Here you will find 18 crystals of space group P3m1, each with its effective hole mass, mean nearest-neighbour distance, formation energy and effective electron mass as calculated in Quantum ESPRESSO 7.5 at the PBEsol level.

| crystal | hole mass (mₑ) | mean nearest-neighbour distance (Å) | formation energy (eV/atom) | electron mass (mₑ) |
|---|---|---|---|---|
| ZrSi2GeO8 | 2.05 | 1.675 | -2.542 | 0.72 |
| YAl4GaN6 | 0.85 | 1.927 | -1.243 | 0.32 |
| KAgB2H8 | 0.81 | 1.393 | -0.110 | 0.75 |
| CaZn5O6 | 0.78 | 1.984 | -1.662 | 0.20 |
| Al5InN6 | 0.78 | 1.908 | -1.186 | 0.36 |
| Al2GaN3 | 0.72 | 1.901 | -1.181 | 0.28 |
| CsRb3CuIrC4 | 0.60 | 2.167 | 0.238 | 0.37 |
| Mg3CdSeS3 | 0.57 | 2.466 | -1.174 | 0.21 |
| Be3Cd3SeS5 | 0.55 | 2.231 | -0.711 | 0.22 |
| MgCdSnS3 | 0.53 | 2.690 | -0.802 | 0.27 |
| MgZn2Cd3S6 | 0.44 | 2.410 | -0.799 | 0.16 |
| Mg3ZnSe4 | 0.42 | 2.516 | -1.063 | 0.16 |
| MgCd2S3 | 0.39 | 2.485 | -0.890 | 0.16 |
| AlBAsN | 0.31 | 1.792 | -0.603 | 0.26 |
| MgCd7Se8 | 0.22 | 2.624 | -0.637 | 0.07 |
| Ga2AsP | 0.15 | 2.383 | -0.341 | 0.09 |
| ZnBeHgTe3 | 0.15 | 2.565 | -0.223 | 0.06 |
| Cd3HgSeS3 | 0.14 | 2.545 | -0.492 | 0.05 |

The largest mean nearest-neighbour distance belongs to MgCdSnS3, and the smallest to KAgB2H8. In general, where the effective electron mass is larger, the mean nearest-neighbour distance is smaller, with some exceptions. MgCdSnS3 and Ga2AsP go against this: MgCdSnS3 has an effective electron mass of 0.27 mₑ and Ga2AsP one of 0.09 mₑ, but the mean nearest-neighbour distance is 2.690 Å for MgCdSnS3 and 2.383 Å for Ga2AsP, so that of MgCdSnS3 is larger.